Calculated minimum direct gap, volume per atom and formation energy for a set of crystals of three elements

For 14 crystals of three elements, the minimum direct gap, volume per atom and formation energy listed in the table are results of calculations carried out with Quantum ESPRESSO 7.5 at the vdW-DF3-opt2 level. Only the mean atomic mass is independent of the calculations, being determined by the formula alone.

```
crystal	minimum direct gap (eV)	volume per atom (Å³)	formation energy (eV/atom)	mean atomic mass (u)
KGaS2 (I-42d)	2.37	24.637	-1.12	43
MgH6C2 (P2_1/c)	3.49	8.397	-0.11	6
MgSc2Se4 (R-3m)	1.85	27.337	-1.37	61
HfSi5N8 (I-4)	3.41	10.607	-1.15	31
HfSiC2 (Pmc2_1)	0.44	12.731	-0.19	58
GaCuS2 (I-42d)	0.67	18.655	-0.67	49
Zn2HgS3 (Imm2)	0.80	21.446	-0.67	71
Si5SnN8 (I-4)	3.34	10.562	-0.88	27
HgH6C2 (P2_1/c)	4.13	10.710	-0.02	26
Si5GeN8 (I-4)	3.63	9.992	-0.99	23
AgGaS2 (I-42d)	0.84	21.525	-0.58	60
Zn2BeS3 (Imm2)	2.79	17.606	-1.01	39
MgAl2Se4 (R-3m)	1.02	24.175	-0.98	56
Ge3Te2Se (P3m1)	0.64	25.776	-0.16	92
```

Of the crystals in the table, MgSc2Se4 has the largest volume per atom, at 27.337 Å³, while MgH6C2 has the smallest, at 8.397 Å³. In most of these crystals a higher mean atomic mass is matched by a larger volume per atom, although this holds as a tendency rather than a rule. A counterexample is provided by HfSiC2, whose mean atomic mass is higher than that of KGaS2 (58 u against 43 u) while its volume per atom is smaller (12.731 Å³ against 24.637 Å³). For the 3 crystals that contain selenium, the mean volume per atom comes to 25.763 Å³, and for the remaining crystals to 15.170 Å³.